Computed values of density of states near the Fermi level and Fermi velocity for crystals with the fcc structure

The table below lists the density of states near the Fermi level and Fermi velocity of 7 crystals with the fcc structure, as calculated with LDA in PySCF 2.15.1. The crystal structures used in these calculations had previously been relaxed with r2SCAN.

| crystal | DOS within 0.2 eV of the Fermi level (states/eV per atom) | mean Fermi velocity (×10⁵ m/s) |
|---|---|---|
| W | 1.214 | 4.9 |
| Ir | 0.842 | 8.4 |
| Ag | 0.267 | 14.2 |
| Au | 0.282 | 13.6 |
| Zr | 1.524 | 4.8 |
| La | 1.714 | 4.3 |
| Pt | 1.835 | 4.3 |

As a rule, those crystals whose Fermi velocity is higher have a density of states near the Fermi level that is lower.